Volume per atom, effective hole mass and effective electron mass computed for crystals that contain indium

Calculated volume per atom, effective hole mass and effective electron mass of 10 crystals that contain indium (PBEsol, the unnamed code).

| crystal | structure | volume per atom (Å³) | hole mass (mₑ) | electron mass (mₑ) |
|---|---|---|---|---|
| LaIn2BiO6 | R32 | 13.86 | 1.889 | 0.64 |
| ScInGe2O7 | C2 | 12.71 | 1.506 | 0.37 |
| CaIn2Te4 | I-4 | 34.75 | 1.017 | 0.28 |
| NaInS2 | I-42d | 26.18 | 0.637 | 0.27 |
| NaLiIn4Ag2S8 | C2 | 24.14 | 0.512 | 0.17 |
| Al2GaInP4 | Pm | 21.50 | 0.343 | 0.37 |
| LiInTe2 | I-42d | 32.39 | 0.338 | 0.19 |
| ScIn3N4 | P3m1 | 15.11 | 0.312 | 0.11 |
| ScIn2BN4 | Cm | 12.47 | 0.275 | 0.16 |
| AlGa10InAs2P10 | P1 | 21.12 | 0.208 | 0.23 |

Effective hole mass and volume per atom show no clear relation in this table.